### Volume per atom and band gap of crystals that contain oxygen

The table below covers 10 crystals that contain oxygen and gives the volume per atom and band gap of each. PBEsol calculations in Quantum ESPRESSO 7.5 supply every value.

\begin{tabular}{lrr}
\hline
crystal & volume per atom (Å³) & band gap (eV) \\
\hline
NaLi3C2O6 (C2/m) & 10.32 & 4.293 \\
InCuGe2O6 (R3) & 10.76 & 0.000 \\
AlBiO3 (R3c) & 10.96 & 2.761 \\
MgCoO2 (P3m1) & 11.36 & 0.000 \\
YScO3 (I4/mcm) & 12.13 & 2.936 \\
CoPdSO (R3m) & 12.55 & 0.000 \\
Na2PtO2 (Immm) & 13.61 & 1.470 \\
Sr2NbBiO6 (P4/mmm) & 15.02 & 0.000 \\
CsInO2 (P6\_3/mmc) & 16.52 & 2.202 \\
Y2SeO2 (I4/mmm) & 17.15 & 2.127 \\
\hline
\end{tabular}

The volume per atom and the band gap show no clear relation in this table. InCuGe2O6 and AlBiO3 have nearly the same volume per atom (10.76 Å³ and 10.96 Å³) but clearly different band gaps (0.000 eV and 2.761 eV).